We calculated the mean nearest-neighbour distance, density and formation energy of 14 crystals that contain copper with r2SCAN as implemented in VASP, and the table that follows reports the values obtained. The mean atomic mass is included for comparison. It follows from the formula and is not an outcome of the calculations.

<table>
<tr><th>crystal</th><th>structure</th><th>mean nearest-neighbour distance (Å)</th><th>density (g/cm³)</th><th>mean atomic mass (u)</th><th>formation energy (eV/atom)</th></tr>
<tr><td>Cu3Bi</td><td>Fm-3m</td><td>2.75</td><td>10.407</td><td>99.90</td><td>0.357</td></tr>
<tr><td>CuAgAu3Sn3</td><td>P3m1</td><td>2.72</td><td>10.947</td><td>139.81</td><td>-0.046</td></tr>
<tr><td>K2CuPbCl6</td><td>Fm-3m</td><td>2.70</td><td>3.390</td><td>56.16</td><td>-1.473</td></tr>
<tr><td>HfCuSn</td><td>P6_3mc</td><td>2.68</td><td>10.906</td><td>120.25</td><td>-0.292</td></tr>
<tr><td>InCuSe2</td><td>I4_1/amd</td><td>2.67</td><td>6.812</td><td>84.08</td><td>-0.353</td></tr>
<tr><td>CsCu2Br3</td><td>Cmcm</td><td>2.67</td><td>4.708</td><td>83.29</td><td>-1.044</td></tr>
<tr><td>InCu3Au3Sn5</td><td>P3m1</td><td>2.67</td><td>9.974</td><td>124.16</td><td>-0.079</td></tr>
<tr><td>In3CuP2Te2</td><td>P-4m2</td><td>2.57</td><td>5.391</td><td>90.64</td><td>-0.358</td></tr>
<tr><td>Lu4Cu4Se7S</td><td>Imm2</td><td>2.47</td><td>6.295</td><td>96.18</td><td>-1.192</td></tr>
<tr><td>CuAg3Sb4S8</td><td>Pm</td><td>2.43</td><td>5.096</td><td>70.67</td><td>-0.269</td></tr>
<tr><td>HfCuAgHgS4</td><td>I-4</td><td>2.38</td><td>6.199</td><td>84.84</td><td>-0.738</td></tr>
<tr><td>Cu7Rh</td><td>P-6m2</td><td>2.36</td><td>8.719</td><td>68.47</td><td>0.228</td></tr>
<tr><td>Cu2SiGeAs2S2</td><td>R3m</td><td>2.25</td><td>4.698</td><td>55.22</td><td>-0.318</td></tr>
<tr><td>ZnCuO2</td><td>P4/nmm</td><td>2.05</td><td>6.976</td><td>40.23</td><td>-1.080</td></tr>
</table>

A general tendency emerges from the data, in that a higher mean atomic mass is usually found in crystals with a higher density. Not all crystals follow the trend, as Cu7Rh and In3CuP2Te2 show. The density is higher for Cu7Rh (8.719 g/cm³ versus 5.391 g/cm³), but the mean atomic mass of Cu7Rh, 68.47 u, is lower than that of In3CuP2Te2, 90.64 u. That In3CuP2Te2 is less dense than Cu7Rh even though its atoms are heavier is explained by the room they occupy, with a volume per atom of 27.922 Å³ against 13.040 Å³. Density being mean atomic mass divided by volume per atom, the larger volume outweighs the greater mass. At the upper end of the density values stands CuAgAu3Sn3 with 10.947 g/cm³, and at the lower end stands K2CuPbCl6 with 3.390 g/cm³. Splitting the table into the 3 crystals that contain tin and the rest, we obtain mean density values of 10.609 g/cm³ and 6.245 g/cm³, respectively. The calculations leave open whether each crystal can be made in practice, and some of them exist only on paper.